Mean nearest-neighbour distance and density in a set of crystals of four elements

We used SevenNet with SevenNet-l3i5 to calculate the mean nearest-neighbour distance and density of 10 crystals of four elements. The table shows what came out. The mean atomic mass in the table is not a calculated result, since it follows directly from the formula.

| crystal | structure | mean atomic mass (u) | mean nearest-neighbour distance (Å) | density (g/cm³) |
|---|---|---|---|---|
| HgSnPb4Te6 | P-3m1 | 159.47 | 3.201 | 7.80 |
| BaSrPb2O6 | P4/mmm | 73.53 | 2.332 | 7.55 |
| Lu2ZrS2N2 | P-6m2 | 76.19 | 2.422 | 6.97 |
| La2VRuO6 | P4/mmm | 52.58 | 2.136 | 6.95 |
| TiMoCN | P3m1 | 42.46 | 2.120 | 6.75 |
| ZnHgSeS | P3m1 | 94.25 | 2.505 | 6.19 |
| Zr2TiSiO8 | Cmmm | 32.20 | 1.905 | 4.74 |
| Ca2ZrTeO6 | C2/m | 39.50 | 2.167 | 4.72 |
| Cs3Rb3Br2O2 | Fmmm | 84.69 | 3.086 | 3.71 |
| KAlSiO4 | P6_3 | 22.59 | 1.846 | 2.50 |

In general, the mean atomic mass and the mean nearest-neighbour distance go up together, although not in every case. This does not hold for La2VRuO6 and Ca2ZrTeO6, though: the mean atomic mass of La2VRuO6 is higher (52.58 u compared with 39.50 u), yet its mean nearest-neighbour distance is smaller than that of Ca2ZrTeO6 (2.136 Å compared with 2.167 Å). The largest mean nearest-neighbour distance we found belongs to HgSnPb4Te6, at 3.201 Å. The smallest belongs to KAlSiO4, at 1.846 Å.